Let's start with the table. It has 9 films that contain oxygen, and the electron affinity and minimum direct gap for each come from calculations with HSE06 in VASP 6.6.1. Before these calculations, the crystal structures had already been relaxed with PBEsol.

```
crystal           crystal structure                   film  electron affinity (eV)  minimum direct gap (eV)
MgCd3O4(010)                   Amm2                 13.0 Å                     4.7                     1.64
ScInSO(11-20)                     –  7 Å, O at the surface                     2.9                     2.14
CdO(110)                zinc blende                  3.6 Å                     4.3                     2.23
AlGaCu2O4(11-20)              P-3m1                  7.3 Å                     3.2                     2.38
AlInO3(11-20)                   R3c                 10.3 Å                     4.3                     3.39
TiO2(110)                  I4_1/amd                  6.7 Å                     3.8                     3.69
MgO(10-10)                 wurtzite                  5.7 Å                     2.3                     4.51
Mg5ZnO6(010)                   Cmmm                  6.3 Å                     1.7                     4.75
Sc2O3(0001)                   P-3m1                  5.5 Å                     2.4                     5.72
```

Among these crystals, Sc2O3(0001) has the largest minimum direct gap, 5.72 eV, while MgCd3O4(010) has the smallest, 1.64 eV. A crystal with a larger electron affinity here usually has a smaller minimum direct gap, though it isn't a strict rule. If you compare AlInO3(11-20) with ScInSO(11-20), it goes against the trend. AlInO3(11-20) has the larger electron affinity (4.3 eV against 2.9 eV), and still its minimum direct gap (3.39 eV) is larger than that of ScInSO(11-20) (2.14 eV).